### Computed values of band gaps for crystals of space group I-4 that contain oxygen

Calculations with optB88-vdW in VASP give the band gaps listed below for 7 crystals of space group I-4 that contain oxygen. Prior to the calculations, each crystal structure had been relaxed with PBEsol. The mean atomic mass is given by the formula of each crystal and does not come from the calculations.

| crystal | band gap (eV) | mean atomic mass (u) |
|---|---|---|
| SiGeO4 | 4.501 | 27.45 |
| SrZrHfPbO6 | 3.522 | 66.05 |
| Lu2NbVO8 | 2.722 | 51.81 |
| Zn4SiGeO8 | 2.457 | 35.02 |
| Cd4SiGeO8 | 1.438 | 48.45 |
| Ce2NbVO8 | 0.000 | 46.01 |
| VAg4O4 | 0.000 | 60.71 |

The mean band gap is 0.907 eV for the 3 crystals that contain vanadium and 2.979 eV for the others. There is no clear tendency linking the band gap to the mean atomic mass here.